## Elastic constant C11, Poisson's ratio and volume per atom of crystals of four elements

Below are the elastic constant C11, Poisson's ratio and volume per atom of 14 crystals of four elements. None of these numbers are measured. They come from PET-OMat-S calculations done in UPET.

| crystal | C11 (GPa) | Poisson's ratio | volume per atom (Å³) |
|---|---|---|---|
| Ta2CrMoN4 (P3m1) | 251.11 | 0.433 | 12.2 |
| Mn5HgTe4Se2 (P3m1) | 48.85 | 0.363 | 30.9 |
| GaCoCuRu (P4mm) | 186.72 | 0.346 | 12.6 |
| SnSb2Te2Se2 (R-3m) | 67.31 | 0.344 | 29.0 |
| TaMnAlNi (F-43m) | 238.50 | 0.343 | 13.4 |
| Zr2V2SiGe (P4mm) | 178.81 | 0.341 | 16.7 |
| Ti3V3Tl2C2 (P-4m2) | 236.34 | 0.340 | 14.5 |
| Zn3Cd3SeS5 (P3m1) | 86.33 | 0.325 | 23.7 |
| Rb2GaTlCl6 (P4/mmm) | 38.11 | 0.324 | 31.5 |
| Mg2Be2TeSe3 (R3m) | 76.37 | 0.302 | 23.5 |
| LiFe3Co3Ge4 (R3m) | 252.28 | 0.284 | 12.6 |
| NaTiIN (R3m) | 142.94 | 0.277 | 18.7 |
| LiCrSeS (R3m) | 127.78 | 0.260 | 17.2 |
| Zr2WMo3N6 (P3m1) | 469.03 | 0.231 | 10.8 |

The Poisson's ratio does not say much about the elastic constant C11 here. The two do not follow any clear pattern.